The workflow computed gap between filled and empty levels and change in volume per atom for 9 cadmium-doped crystals. It used PBEsol as the method and VASP 6.6.1 as the program. The results are collected in the following table.

```
crystal    crystal structure                      defect  gap between filled and empty levels (eV)  change in volume (%)
ScAl3N4                 P3m1  Cd-doped, cell of 32 atoms                                       0.0                   2.8
GaAlP2                   R3m  Cd-doped, cell of 32 atoms                                       0.0                   1.0
Sc4InN5               I4/mmm  Cd-doped, cell of 50 atoms                                       0.0                   0.2
AlGaIn2P4              P-4m2  Cd-doped, cell of 32 atoms                                       0.0                   1.1
SrMg2Sb2               P-3m1  Cd-doped, cell of 30 atoms                                       0.8                  -0.1
Zn2TeSe                P-4m2  Cd-doped, cell of 32 atoms                                       0.9                   1.4
MgZnSe2                 P3m1  Cd-doped, cell of 36 atoms                                       1.5                   1.3
MgSnO3                   R-3  Cd-doped, cell of 40 atoms                                       2.3                   1.9
CaSeO4                I4_1/a  Cd-doped, cell of 24 atoms                                       2.7                  -0.8
```

The mean gap between filled and empty levels is 0.0 eV for the 3 crystals that contain aluminium and 1.4 eV for all others. In this table, the change in volume per atom and the gap between filled and empty levels show no clear relation.